With r2SCAN+D3(BJ) in the unnamed code, the maximum shift of a host atom, defect formation energy and outward shift of the neighbours were calculated for 6 point defects in crystals that contain palladium. The table collects the results.

| crystal | crystal structure | defect | max. shift of a host atom (Å) | defect formation energy (eV) | mean outward shift of neighbours (Å) |
|---|---|---|---|---|---|
| LiPd2Ge | Heusler | Li-on-Pd antisite, cell of 32 atoms | 0.035 | 0.09 | 0.00 |
| NbCuPd6 | P4/mmm | Pd vacancy (next to 4 Nb and 8 Pd), cell of 31 atoms | 0.071 | 1.85 | −0.06 |
| Hf2Pd | antifluorite | Pd vacancy, cell of 23 atoms | 0.113 | 2.94 | −0.11 |
| PdF5 | C2/c | F vacancy (site 3 of 3), cell of 35 atoms | 0.153 | −0.15 | 0.03 |
| PdPt5Se12 | C2/m | Pt vacancy (site 2 of 3), cell of 35 atoms | 0.595 | 3.18 | −0.13 |
| Ta2PdSe3S3 | Cm | Ta vacancy (next to 4 S and 3 Se), cell of 26 atoms | 1.528 | 6.37 | −0.10 |

The largest maximum shift of a host atom in the table belongs to the Ta vacancy in Ta2PdSe3S3, at 1.528 Å, and the smallest to the Li-on-Pd antisite in LiPd2Ge, at 0.035 Å. Across the table, a larger maximum shift of a host atom is mostly found in crystals whose defect formation energy is higher. One exception is the Pd vacancy in NbCuPd6: its defect formation energy is higher than that of the F vacancy in PdF5 (1.85 eV against −0.15 eV), yet its maximum shift of a host atom is smaller, at 0.071 Å against 0.153 Å. For the defects, which are all neutral, energies are given relative to the pure elements as the source and sink of atoms.